For 7 crystals that contain barium, the effective electron mass and band gap were calculated with optB86b-vdW using VASP. The results are given below. All structures were relaxed with r2SCAN before these calculations. No calculation is involved in the mean atomic mass, which is determined by the formula.

```
crystal             mean atomic mass (u)  electron mass (mₑ)  band gap (eV)
Ba2HfTiO6 (Amm2)                   59.70                 2.8            2.7
BaCaHf2O6 (I-42m)                  63.04                 0.8            4.2
BaSrTi2O6 (Cm)                     41.67                 0.8            2.1
BaTiO3 (P4mm)                      46.64                 0.6            1.8
BaCaTi2O6 (P4/mmm)                 36.91                 0.6            1.8
BaHfAl2O6 (P4/mmm)                 46.58                 0.6            2.1
BaSrCu2S2F2 (P4mm)                 56.77                 0.3            1.7
```

In most cases, a larger effective electron mass goes with a larger band gap. The tendency does not hold for Ba2HfTiO6 and BaCaHf2O6. The effective electron mass of Ba2HfTiO6 is larger, 2.8 mₑ against 0.8 mₑ, but its band gap, 2.7 eV, is smaller than that of BaCaHf2O6, 4.2 eV. Of the crystals listed, BaCaHf2O6 has the largest band gap (4.2 eV) and BaSrCu2S2F2 the smallest band gap (1.7 eV).